We compute the volume per atom and elastic constant C44 of 14 crystals of space group R3m with MACE-MPA-0, using MACE, and collect the results in the table. The calculations do not tell whether each of these crystals can actually be made. Some of them exist only on paper.

| crystal | volume per atom (Å³) | C44 (GPa) |
|---|---|---|
| Cd4Te2SeS | 32.5 | 10.92 |
| Cd7Se2S5 | 27.4 | 11.82 |
| KTiPI | 27.5 | 13.66 |
| ZnSnAsP | 24.9 | 15.25 |
| In5Sb3AsP | 32.8 | 15.74 |
| AlInCdO4 | 12.7 | 30.21 |
| Al2CuAg | 15.5 | 32.57 |
| ZrHfPb2O6 | 15.0 | 46.88 |
| V2MnCoAs2 | 14.4 | 51.83 |
| ZnGeN2 | 12.1 | 63.14 |
| V2Ga2Fe3Co | 11.9 | 80.16 |
| VSi4C5 | 10.8 | 85.24 |
| HfTiAl4C5 | 11.5 | 103.63 |
| HfVCN | 10.5 | 127.45 |

A higher elastic constant C44 tends to go with a smaller volume per atom in this set. In5Sb3AsP and Cd7Se2S5 run against this tendency: In5Sb3AsP has the higher elastic constant C44 of the two (15.74 GPa against 11.82 GPa), yet its volume per atom, 32.8 Å³, is larger than that of Cd7Se2S5, 27.4 Å³. The tendency also fails for ZrHfPb2O6 and AlInCdO4. Here ZrHfPb2O6 reaches 46.88 GPa in elastic constant C44 against 30.21 GPa for AlInCdO4, so its elastic constant C44 is higher, yet its volume per atom is larger, with 15.0 Å³ against 12.7 Å³.